This table gathers 12 point defects in crystals that contain selenium and gives the distance to the site's neighbours and change in volume per atom of each, as rev-vdW-DF2 predicts them in VASP.

```
crystal	crystal structure	defect	mean distance to neighbours (Å)	change in volume (%)
TaMoTe2Se2	P3m1	Bi-doped, cell of 24 atoms	2.950	4.120
WMoTeSe3	P3m1	16.7% I	2.856	2.948
Ge2Sb4Te7Se	Pm	I-doped, cell of 28 atoms	3.186	1.196
Hf4TeSe7	P3m1	I-doped, cell of 36 atoms	2.981	1.034
Pt3TeSe5	P3m1	Al-doped, cell of 36 atoms	2.592	0.479
Hf2Se3S	Pm	Sb-doped, cell of 24 atoms	2.903	-0.091
HfSnSe4	P-3m1	As-doped, cell of 24 atoms	2.741	-0.229
SnSe2	CdI2 type	In-doped, −1% biaxial strain in the (0001) plane, cell of 27 atoms	2.764	-0.273
TaWSe4	P-3m1	Cl-doped, cell of 36 atoms	2.534	-0.510
W4Te2Se3S3	P3m1	Cl-doped, cell of 36 atoms	2.486	-1.222
ZrSe2	CdI2 type	Cu-doped, cell of 27 atoms	2.622	-1.619
CrMoSe2S2	P3m1	12.5% P	2.413	-2.473
```

The distance to the site's neighbours ranges from 2.413 Å for CrMoSe2S2 with 12.5% P up to 3.186 Å for I-doped Ge2Sb4Te7Se. Where the distance to the site's neighbours is larger, the change in volume per atom tends to be larger too. With a distance to the site's neighbours of 2.764 Å, In-doped SnSe2 outranks Al-doped Pt3TeSe5 at 2.592 Å. Its change in volume per atom, however, comes out smaller: -0.273 % for In-doped SnSe2 against 0.479 % for Al-doped Pt3TeSe5. On average, the distance to the site's neighbours comes to 2.601 Å for the 3 crystals that contain sulfur and to 2.803 Å for the rest.